## Computed band gaps of crystals that contain germanium

The table holds calculated band gaps. It covers 16 crystals that contain germanium. The method is vdW-DF-cx, and the program is SIESTA. The structures used here come from an earlier relaxation with PBEsol. The mean atomic mass follows directly from the formula of each crystal.

```
crystal             mean atomic mass (u)  band gap (eV)
HfMnGe (P-62m)                     102.0            0.0
IrRuSiGe (Pmn2_1)                   98.5            0.0
ZnCu2GeSe4 (I-42m)                  72.6            0.0
CoRuSiGe (Pmn2_1)                   65.2            0.0
Si3Ge5 (Cm)                         55.9            0.4
ZrSiGeC (P3m1)                      51.0            0.0
SiGe (I-4m2)                        50.4            0.0
Hf2SiGeO8 (I-4)                     48.8            4.5
Zr2HfGeO8 (P-4m2)                   46.8            1.1
HfSiGeSnO8 (Imm2)                   43.8            1.8
ZnGeN2 (Pna2_1)                     41.5            1.9
Ge2N2O (Cmc2_1)                     37.9            2.6
Si2GeC (Pmn2_1)                     35.2            0.0
Zr2SiGeO8 (I-4)                     34.3            4.0
TiGeO4 (Cmmm)                       30.7            1.2
Si5GeN8 (I-4)                       23.2            3.6
```

Crystals with a larger band gap mostly have a lower mean atomic mass. Hf2SiGeO8 and TiGeO4 are one exception to this. The band gap of Hf2SiGeO8 is larger (4.5 eV against 1.2 eV). Its mean atomic mass is higher (48.8 u against 30.7 u). The mean band gap is 2.5 eV for the 6 crystals that contain oxygen. For the remaining crystals it is 0.6 eV.